Crystals that contain antimony and their estimated Vickers hardness, Debye temperature and mean nearest-neighbour distance

This table holds calculated values for 16 crystals that contain antimony. It gives their estimated Vickers hardness, Debye temperature and mean nearest-neighbour distance. SevenNet-0 in SevenNet 0.13.0 was used.

```
crystal             estimated Vickers hardness (GPa)  elastic Debye temperature (K)  mean nearest-neighbour distance (Å)
Al4SbAsP2 (P-42m)                                4.7                            361                                2.437
In3SbAsP (Cm)                                    2.3                            181                                2.652
GaIn3Sb2P2 (R3m)                                 2.4                            192                                2.599
In6SbAs2P3 (P31m)                                2.8                            207                                2.616
AlGa2SbAs2 (Imm2)                                3.2                            241                                2.525
InB3Sb2P2 (R3m)                                  4.2                            295                                2.122
Al4BSb3As2 (Cm)                                  3.5                            267                                2.388
Ga3InSb2P2 (Cm)                                  2.8                            216                                2.490
GaIn6Sb7 (R3m)                                   1.9                            156                                2.834
Ga3SbAs2 (P3m1)                                  2.8                            215                                2.510
AlGa2SbAs2 (P3m1)                                3.4                            245                                2.509
In4SbP3 (Amm2)                                   2.6                            206                                2.614
Al3GaSb2As2 (Pm)                                 3.2                            250                                2.525
AlGaSbAs (R3m)                                   3.0                            235                                2.529
Ga3InSb2As2 (Pm)                                 2.6                            197                                2.586
InSb (zinc blende)                               1.9                            155                                2.873
```

Crystals with a larger mean nearest-neighbour distance mostly have a lower Debye temperature. One exception is Al3GaSb2As2. It has a larger mean nearest-neighbour distance than Ga3InSb2P2 (2.525 Å against 2.490 Å), but a higher Debye temperature (250 K against 216 K). The largest value of the mean nearest-neighbour distance is 2.873 Å, for InSb. The smallest is 2.122 Å, for InB3Sb2P2.

Whether all of these crystals can be made is not settled by these calculations. Some are only on paper.